Calculations with PBE in the unnamed plane-wave code gave mean nearest-neighbour distance, band gap and refractive index for 6 crystals that contain oxygen. The results are listed below.

| crystal | mean nearest-neighbour distance (Å) | band gap (eV) | long-wavelength refractive index |
|---|---|---|---|
| AgNO3 (R-3c) | 1.515 | 1.8 | 1.88 |
| TiO2 (P3_121) | 1.819 | 3.4 | 1.91 |
| Sr2MgWO6 (I4/m) | 2.087 | 3.0 | 2.08 |
| AlAgO2 (R-3m) | 2.106 | 0.8 | 2.44 |
| PbTiO3 (I4/mcm) | 2.132 | 1.6 | 2.92 |
| Ba3Nb2ZnO9 (P-3m1) | 2.178 | 2.9 | 2.26 |

The mean nearest-neighbour distance is largest for Ba3Nb2ZnO9 (2.178 Å) and smallest for AgNO3 (1.515 Å). Sorted by mean nearest-neighbour distance, the crystals show a mostly rising refractive index. A crystal with a larger mean nearest-neighbour distance usually has a higher refractive index. Ba3Nb2ZnO9 and AlAgO2 break the trend. The mean nearest-neighbour distance is larger for Ba3Nb2ZnO9 (2.178 Å) than for AlAgO2 (2.106 Å). The refractive index is lower for Ba3Nb2ZnO9 (2.26) than for AlAgO2 (2.44).

With PBE, calculated band gaps are usually too small compared with measurement.